# Notes on crystals of space group P3m1 that contain silicon: density of states near the Fermi level, lattice parameter a and formation energy

Below are 9 crystals of space group P3m1 that contain silicon. For each, the density of states near the Fermi level, lattice parameter a and formation energy were calculated with PBEsol, using Quantum ESPRESSO.

\begin{tabular}{lrrr}
\hline
crystal & DOS within 0.2 eV of the Fermi level (states/eV per atom) & a (Å) & formation energy (eV/atom) \\
\hline
V3WSi2C2 & 0.61 & 2.98 & -0.48 \\
NbSi3C4 & 0.32 & 3.13 & -0.05 \\
Ti2Co2NiSi4 & 0.52 & 3.74 & -0.45 \\
Si7C & 0.11 & 3.63 & 0.23 \\
NbWSi2C4 & 0.35 & 3.13 & 0.12 \\
TaSi2Ge2C & 0.35 & 3.08 & 0.25 \\
NiPdSi & 0.50 & 3.95 & -0.52 \\
NbSiGeC & 0.35 & 3.67 & 0.15 \\
Si5Pb3 & 0.27 & 3.78 & 0.31 \\
\hline
\end{tabular}

Of all entries, V3WSi2C2 has the highest density of states near the Fermi level (0.61 states/eV per atom). At the other end stands Si7C, with 0.11 states/eV per atom. The density of states near the Fermi level and the formation energy tend to move in opposite directions. Where the density of states near the Fermi level is higher, the formation energy is mostly lower. Not every pair follows this. TaSi2Ge2C has a density of states near the Fermi level of 0.35 states/eV per atom, and NbSi3C4 one of 0.32 states/eV per atom. The formation energy of TaSi2Ge2C is higher, however, at 0.25 eV/atom compared with −0.05 eV/atom.